We calculated the density of states near the Fermi level and Fermi velocity of 18 crystals of two elements with r2SCAN+D3(BJ), using GPAW 26.7.0. The table collects the results. The crystal structures were relaxed beforehand with r2SCAN, a different method from the one used here.

```
crystal     structure  DOS within 0.2 eV of the Fermi level (states/eV per atom)  mean Fermi velocity (×10⁵ m/s)
LaTe        CsCl type                                                      0.988                            3.87
LaTe        rock salt                                                      0.673                            6.74
Li2Sn    antifluorite                                                      0.626                            6.78
LuZn        CsCl type                                                      0.625                            5.44
InSb             C2/m                                                      0.501                           11.91
GeSn        NiAs type                                                      0.484                           10.46
GeC         rock salt                                                      0.396                            7.16
Ag2Pb    antifluorite                                                      0.393                           10.59
AlSb             Cmcm                                                      0.379                            7.58
AlSb            I-4m2                                                      0.360                           12.07
Al2Cu          I4/mmm                                                      0.328                           11.73
AuSn        NiAs type                                                      0.317                           12.07
Cd2Pb    antifluorite                                                      0.291                           10.07
BaSi2       CdI2 type                                                      0.285                            5.83
ZnSe        rock salt                                                      0.271                            4.23
CdO         CsCl type                                                      0.262                            1.50
AlAg             Cmmm                                                      0.249                           10.93
AlAs        NiAs type                                                      0.155                            7.17
```

In this table the density of states near the Fermi level and the Fermi velocity show no clear relation. The density of states near the Fermi level ranges from 0.155 states/eV per atom for AlAs up to 0.988 states/eV per atom for LaTe (CsCl type).